The following 9 crystals that contain oxygen were calculated with GLLB-SC in GPAW 26.7.0, and the table gives their band gaps. The input structures were relaxed with PBEsol prior to this work. The column of mean atomic mass is included for reference and is determined by composition alone.

```
crystal,structure,mean atomic mass (u),band gap (eV)
SiO2,P4_2/mnm,20.03,8.6
TiGe3O8,Immm,32.81,3.9
TiO2,P4_2/mnm,26.62,3.8
SrLi2SiO4,P3_121,24.20,8.7
Na2NbVO6,Fm-3m,28.58,1.9
MgTiGeO5,Amm2,28.10,4.9
Ca4P2O,I4/mmm,34.04,2.9
NaAlO2,R-3m,20.49,8.7
Zn4Se3O,P-43m,64.30,1.1
```

The band gap and the mean atomic mass broadly move in opposite directions: a larger band gap usually comes with a lower mean atomic mass. The tendency does not hold for SrLi2SiO4 compared with SiO2. With a larger band gap (8.7 eV, against 8.6 eV for SiO2), SrLi2SiO4 has a higher mean atomic mass, 24.20 u against 20.03 u.